The table below lists the density of states near the Fermi level, surface energy, work function and mean nearest-neighbour distance of 16 films with (100) faces, all calculated with PBEsol in VASP 6.6.1.

```
crystal,crystal structure,film,DOS within 0.2 eV of the Fermi level (states/eV per atom),surface energy (J/m²),work function (eV),mean nearest-neighbour distance (Å)
BaPb(100),Cmcm,5.3 Å,1.434,0.7,2.3,3.228
AlWMo(100),I4mm,6.5 Å,0.806,3.1,4.1,2.541
CeNi2B2C(100),I4/mmm,3.6 Å,1.528,2.2,4.1,1.807
Al3Sn(100),I4/mmm,8.5 Å,0.502,0.7,4.3,2.892
LaPd2Sb2(100),P4/nmm,4.6 Å,0.558,0.8,4.3,2.704
InNiAg(100),I4mm,6.3 Å,0.591,1.2,4.3,2.584
CoAg2Sn(100),P4/nmm,4.1 Å,1.089,1.2,4.4,2.569
InPd2(100),Pnma,8.4 Å,0.452,1.4,4.4,2.681
Sb2Te3(100),Immm,8.6 Å,0.491,0.3,4.4,2.915
Si2C(100),Imma,7.7 Å,0.295,1.4,4.5,1.787
BaNi2AsP(100),I4mm,4.0 Å,0.479,0.8,4.5,2.354
CoNiSi2(100),Pmn2_1,6.3 Å,0.508,2.3,4.8,2.208
CoNi6(100),C2/m,9.9 Å,1.449,2.6,4.8,2.400
Rh3Te2(100),Cmcm,5.5 Å,1.034,1.1,4.9,2.581
Ni5Pd2(100),C2/m,4.0 Å,2.129,2.4,4.9,2.397
FeNi2Pd2Pt(100),C2,6.5 Å,1.171,1.8,5.3,2.536
```

BaPb(100) has the largest mean nearest-neighbour distance in the table, at 3.228 Å, while Si2C(100) has the smallest mean nearest-neighbour distance, at 1.787 Å. Broadly speaking, crystals whose mean nearest-neighbour distance is larger mostly have a lower surface energy. Comparing AlWMo(100) and Si2C(100) shows an exception. The mean nearest-neighbour distance is larger for AlWMo(100) (2.541 Å) than for Si2C(100) (1.787 Å). The surface energy, however, is higher for AlWMo(100) (3.1 J/m²) than for Si2C(100) (1.4 J/m²).